## Calculated effective electron mass, density and effective hole mass for crystals that contain zinc

We calculated the effective electron mass, density and effective hole mass of 17 crystals that contain zinc with WC, using SIESTA 5.4.2. The results are summarized in the table.

```
crystal         structure  electron mass (mₑ)  density (g/cm³)  hole mass (mₑ)
Zn2AsI                R3m                0.07            5.121             0.1
Zn2TeSe               R3m                0.08            5.426             0.2
ZnCd3Se4             P3m1                0.07            5.457             0.2
Zn4Hg4Se3S5            Cm                0.07            6.550             0.2
ZnSe          zinc blende                0.09            5.226             0.2
Zn5Se4S             I-4m2                0.11            5.016             0.3
Zn5Se4S               R3m                0.11            5.157             0.3
Zn3CdSeS3             R3m                0.14            4.746             0.3
Zn3CdHgS5             R3m                0.12            5.110             0.4
MgZn2CdS4            P3m1                0.17            3.773             0.5
MgZn2CdO4              Pm                0.16            5.308             0.5
Zn4Si2GeSnN8           P1                0.22            5.652             0.6
ZnPbSeS              P3m1                0.72            5.664             0.7
Zn3MoN4              P2_1                0.91            5.846             0.7
BaSrZn2O4            Amm2                0.31            6.011             1.1
ZnSiN2             Pna2_1                0.33            4.883             1.2
Zn2Al3InO8           R-3m                0.29            5.187             1.8
```

Of all entries, MgZn2CdS4 shows the lowest density, 3.773 g/cm³, while Zn4Hg4Se3S5 shows the highest, 6.550 g/cm³. There is no clear connection between the effective electron mass and the density of these crystals. On average, the density is 4.879 g/cm³ for the 5 crystals that contain cadmium, and 5.478 g/cm³ for the rest.